This table covers 7 crystals of space group P1. For each, the volume per atom and shear modulus were computed with PET-OMat-S. UPET was used.

```
crystal	volume per atom (Å³)	shear modulus (GPa)
CrW4MoN6	10.041	134
AlIn4Sb4As	33.624	21
Y2AlGa3N6	13.301	66
HfSi4GeN8	10.906	88
Si3GeSnC	19.090	60
AlGaBiP	26.697	27
Al7Sb3AsP3	24.803	37
```

If the table is ordered by volume per atom, the reverse order by shear modulus is obtained. This holds for every crystal. Calculations of this kind do not show whether all of these crystals can be made. Some of them exist only on paper.